We calculated the band gaps for 13 crystals that contain tin with MVS in VASP, and the results are listed below. Keep in mind that the structures were first relaxed with r2SCAN, and only then were the values calculated with another method. The mean atomic mass is worked out from the formula, not from the calculations.

| crystal | structure | mean atomic mass (u) | band gap (eV) |
|---|---|---|---|
| Mg2SnO4 | Imma | 33 | 3.84 |
| HfSnO4 | Cmmm | 60 | 3.36 |
| HfSn3O8 | C2/m | 55 | 3.06 |
| ZrSnO4 | Cmmm | 46 | 3.04 |
| SnO2 | Fd-3m | 50 | 2.84 |
| TiSnO4 | Cmmm | 38 | 2.29 |
| GeSn3O8 | C2/m | 46 | 2.15 |
| Cd2SnO4 | Imma | 58 | 1.15 |
| Si3Ge4Sn | R3m | 62 | 0.46 |
| Cu4PdSn | F-43m | 80 | 0.00 |
| Cu4AgSn | F-43m | 80 | 0.00 |
| Ag5Sn | R32 | 110 | 0.00 |
| Cu4AuSn | F-43m | 95 | 0.00 |

Look at the series TiSnO4 2.29 eV, ZrSnO4 3.04 eV, HfSnO4 3.36 eV. Only one element is swapped, each time for the next one down its group, and the band gap goes up every time. There is a tendency here: a larger band gap usually goes along with a lower mean atomic mass.

The trend is not followed by HfSnO4 and GeSn3O8. The band gap of HfSnO4 is larger (3.36 eV, against 2.15 eV for GeSn3O8), while the mean atomic mass of HfSnO4, at 60 u, is higher than the 46 u of GeSn3O8. We find the same kind of exception for HfSn3O8 and TiSnO4. With 3.06 eV, HfSn3O8 has the larger band gap, while TiSnO4 has 2.29 eV. The mean atomic mass of HfSn3O8, however, is higher: 55 u against 38 u for TiSnO4. The crystals that contain oxygen, 8 in all, have a mean band gap of 2.72 eV, while the other crystals have a mean of 0.09 eV.